Crystals of space group Immm that contain ruthenium: lattice parameters a

For 7 crystals of space group Immm that contain ruthenium I have put together the lattice parameters a below. None of these numbers are measured. They come from PBE calculations run in GPAW. I should add that the mean atomic mass was not calculated in the runs. You get it from the formula alone.

| crystal | a (Å) | mean atomic mass (u) |
|---|---|---|
| Al6NiRh2Ru3 | 4.22 | 60.80 |
| Co2RuSi6 | 3.82 | 43.05 |
| Sc3RuC4 | 3.32 | 35.50 |
| Ru2MoSi6 | 3.28 | 51.84 |
| TiRu3 | 3.00 | 87.77 |
| AlRu3 | 2.92 | 82.55 |
| AgRu3 | 2.74 | 102.77 |

Al6NiRh2Ru3 has the largest lattice parameter a in the table, at 4.22 Å. The smallest lattice parameter a belongs to AgRu3, at 2.74 Å. There is a tendency for a larger lattice parameter a to go with a lower mean atomic mass. It is a tendency, not a strict rule. Compare Al6NiRh2Ru3 with Sc3RuC4: the lattice parameter a is 4.22 Å for Al6NiRh2Ru3 and 3.32 Å for Sc3RuC4, so Al6NiRh2Ru3 has the larger lattice parameter a. Even so, its mean atomic mass of 60.80 u is higher than the 35.50 u of Sc3RuC4.